The band gap and effective electron mass of 15 crystals that contain oxygen were calculated with LDA by means of CP2K 2026.2. The values are reported in the table below.

| crystal | band gap (eV) | electron mass (mₑ) |
|---|---|---|
| Sb6C5O5 (Cm) | 0.3 | 0.46 |
| InPO3 (R3m) | 1.0 | 0.19 |
| MgSnO2 (Aem2) | 1.0 | 0.37 |
| AlGaCu2O4 (P2/m) | 1.5 | 0.57 |
| CdH2O2 (P-3m1) | 1.5 | 0.30 |
| Ge3SnO8 (C2/m) | 1.6 | 0.23 |
| KNa2CuO2 (I4mm) | 1.7 | 0.72 |
| Bi2O3 (Fd-3m) | 2.2 | 0.53 |
| ZrTiO4 (Pmmn) | 2.2 | 0.84 |
| TiSnPb2O6 (I4/m) | 2.2 | 0.31 |
| MgAlGa3CdO8 (R3m) | 2.6 | 0.27 |
| MgCdGe2O6 (R3) | 2.6 | 0.26 |
| MgZnGe2O6 (R3) | 3.2 | 0.28 |
| ZnCO3 (R-3c) | 3.7 | 0.70 |
| ScAl2GaO6 (R3) | 4.6 | 0.48 |

The band gap and the effective electron mass do not appear to be related in any clear way for the crystals listed here. The band gap ranges from 0.3 eV for Sb6C5O5 to 4.6 eV for ScAl2GaO6.

Whether each of these crystals can actually be made is not established by such calculations. Some are known only as computed structures.